# Crystals that contain tantalum: minimum direct gap, mean nearest-neighbour distance, formation energy and density

Take 7 crystals that contain tantalum. Their minimum direct gap, mean nearest-neighbour distance, formation energy and density were worked out with PBE in VASP, and that is what the table shows. PBE usually gives volumes slightly larger than measured, and so densities that are slightly too low.

| crystal | structure | minimum direct gap (eV) | mean nearest-neighbour distance (Å) | formation energy (eV/atom) | density (g/cm³) |
|---|---|---|---|---|---|
| TaNbO5 | Cmmm | 1.320 | 1.9182 | −2.68 | 4.4 |
| CaHfTa2O8 | P2 | 4.093 | 1.9831 | −3.14 | 7.7 |
| LaTaO4 | P2_1/c | 3.600 | 2.0396 | −3.27 | 7.6 |
| KTaAlBiO6 | P4mm | 2.880 | 2.0824 | −2.35 | 7.5 |
| TaBiO4 | P-4m2 | 1.434 | 2.1399 | −1.97 | 9.8 |
| Ba2TaAlO6 | P4/mmm | 1.364 | 2.1535 | −2.94 | 7.2 |
| Li5TaS5 | C2/m | 0.958 | 2.4393 | −1.17 | 3.1 |

The density and the minimum direct gap go the same way on the whole, in that the higher the one, the larger the other, as a rule rather than without fail. Compare TaBiO4 with LaTaO4. The density is higher for TaBiO4 (9.8 g/cm³ against 7.6 g/cm³), but the minimum direct gap of TaBiO4 is smaller (1.434 eV against 3.600 eV). If you run down the column, CaHfTa2O8 has the largest minimum direct gap at 4.093 eV, and Li5TaS5 has the smallest at 0.958 eV.